Reading a table of distance to the site's neighbours, maximum gap near the Fermi level, maximum atomic spin moment and substitution energy for point defects in crystals that contain silicon

Each row of the table is one of 8 point defects in crystals that contain silicon, and the columns give the distance to the site's neighbours, maximum gap near the Fermi level, maximum atomic spin moment and substitution energy. These values were obtained by calculation with PBE in VASP.

| crystal | crystal structure | defect | mean distance to neighbours (Å) | max. gap near the Fermi level (eV) | max. spin moment of an atom (μB) | substitution energy (eV) |
|---|---|---|---|---|---|---|
| SiGe3O8 | Cmmm | N-doped, cell of 24 atoms | 1.8990 | 0.8 | 0.56 | 4.20 |
| HfSi2SnO8 | Cmm2 | N-doped, cell of 24 atoms | 1.9747 | 1.1 | 0.55 | 4.50 |
| SiGe3N4O2 | P1 | C-doped, cell of 30 atoms | 1.8828 | 1.6 | 0.40 | 2.82 |
| SiO2 | C2 | Ag-doped, cell of 24 atoms | 2.0358 | 4.0 | 0.30 | 11.59 |
| BaSiN2 | Cmce | C-doped, cell of 32 atoms | 1.8370 | 2.1 | 0.30 | 3.48 |
| Al2Ga2SiO8 | Cm | Zn-doped, cell of 26 atoms | 2.0866 | 3.0 | 0.16 | 5.90 |
| Mg4SiGeO8 | P3m1 | Li-doped, cell of 28 atoms | 2.2966 | 3.8 | 0.14 | 4.04 |
| HfSiC2 | P3m1 | As-doped, cell of 32 atoms | 2.2412 | 0.5 | 0.13 | 2.92 |

There is a tendency here, though not a strict law. A larger distance to the site's neighbours generally goes with a smaller maximum atomic spin moment. The trend breaks for N-doped HfSi2SnO8 and C-doped BaSiN2: N-doped HfSi2SnO8 has a larger distance to the site's neighbours (1.9747 Å, against 1.8370 Å for C-doped BaSiN2), but the maximum atomic spin moment of N-doped HfSi2SnO8 is larger, at 0.55 μB against 0.30 μB. Of all the crystals listed, N-doped SiGe3O8 has the largest maximum atomic spin moment and As-doped HfSiC2 the smallest maximum atomic spin moment, with 0.56 μB and 0.13 μB.

All defects are taken as neutral. Their energies refer to atoms exchanged with the pure elements.